This table collects the calculated net spin moment per atom and work function of 9 films with (001) faces that contain iron. SIESTA 5.4.2 serves for all calculations, which use PBEsol. The crystal structures come from a prior relaxation with PBE.

```
crystal	crystal structure	film	net moment per atom (μB)	work function (eV)
Fe(001)	fcc	3.5 Å	2.8	4.53
FeCoMo(001)	–	12 Å, Mo at the surface	1.4	5.17
Cr3Fe2B5(001)	–	7 Å, Fe at the surface	0.4	4.72
Fe2Co(001)	–	12 Å, Fe at the surface	2.4	4.59
Fe2CuAuBi2(001)	P-4m2	7.6 Å	0.9	3.76
FeGe(001)	P2_13	9.3 Å	0.8	4.37
FeB(001)	Pnma	6.0 Å	0.9	4.63
FeCoRu(001)	–	12 Å, Ru at the surface	1.5	5.31
Fe2N(001)	Pbcn	9.5 Å	1.2	3.53
```

Of all entries, Fe(001) shows the largest net spin moment per atom, at 2.8 μB, while Cr3Fe2B5(001) shows the smallest net spin moment per atom, at 0.4 μB. Across the table, the work function gives no clear indication of the net spin moment per atom. The net spin moment per atom separates Fe2Co(001) (2.4 μB) from FeB(001) (0.9 μB), even though their work function nearly matches (4.59 eV and 4.63 eV).